### The distance to the site's neighbours, maximum gap near the Fermi level, substitution energy and change in volume per atom of manganese-doped crystals

This table brings together 6 manganese-doped crystals and reports their distance to the site's neighbours, maximum gap near the Fermi level, substitution energy and change in volume per atom, which we compute with PBEsol in GPAW 26.7.0.

| crystal | crystal structure | defect | mean distance to neighbours (Å) | max. gap near the Fermi level (eV) | substitution energy (eV) | change in volume (%) |
|---|---|---|---|---|---|---|
| SiS2 | I-42d | Mn-doped, cell of 24 atoms | 2.1764 | 0.62 | 1.8 | -0.7 |
| HfSiO4 | I4_1/amd | Mn-doped, cell of 36 atoms | 2.1649 | 2.11 | 9.4 | -1.3 |
| CsLi2Cl3 | Cmcm | Mn-doped, cell of 24 atoms | 2.5199 | 1.53 | 4.1 | 2.4 |
| LiGa2AgTe4 | I-4 | Mn-doped, cell of 32 atoms | 2.6457 | 0.66 | 1.1 | -0.1 |
| LiH | R-3m | Mn-doped, −2.4% biaxial strain in the (111) plane, cell of 32 atoms | 1.7211 | 1.55 | 1.6 | -1.1 |
| YF3 | ReO3 type | Mn-doped, cell of 32 atoms | 2.0004 | 1.68 | 8.0 | -3.5 |

As a rule, the crystals with the higher substitution energy also show the larger maximum gap near the Fermi level. Mn-doped SiS2 and Mn-doped LiGa2AgTe4 run against this trend: Mn-doped SiS2 has the higher substitution energy (1.8 eV against 1.1 eV), yet its maximum gap near the Fermi level is smaller, 0.62 eV against 0.66 eV. These energies describe neutral defects, for atoms exchanged with the pure elements.